**Computed formation energy and density of states near the Fermi level of crystals of space group Immm that contain selenium**

The table lists the formation energy and density of states near the Fermi level of 12 crystals of space group Immm that contain selenium. I calculated all values with PBEsol in VASP.

```
crystal     formation energy (eV/atom)  DOS within 0.2 eV of the Fermi level (states/eV per atom)
NiAsSe                         −0.1055                                                       0.41
PtGe2Se3                       −0.1633                                                       0.37
Hg2SnTeSe2                     −0.2021                                                       0.27
GaIn2Te2Se                     −0.3017                                                       0.36
ZnCd2TeSe2                     −0.3457                                                       0.25
HgPb2Se3                       −0.3673                                                       0.18
MgHg2TeSe2                     −0.3732                                                       0.37
Cd2SnTeSe2                     −0.3850                                                       0.21
Zn2PbSe3                       −0.3867                                                       0.16
Zn2SnSe3                       −0.3922                                                       0.23
Cd5Se4S                        −0.4755                                                       0.30
NbPSe                          −0.8170                                                       0.47
```

I see no clear connection between the density of states near the Fermi level and the formation energy of these crystals. At the top of the density of states near the Fermi level range is NbPSe with 0.47 states/eV per atom, and at the bottom is Zn2PbSe3 with 0.16 states/eV per atom.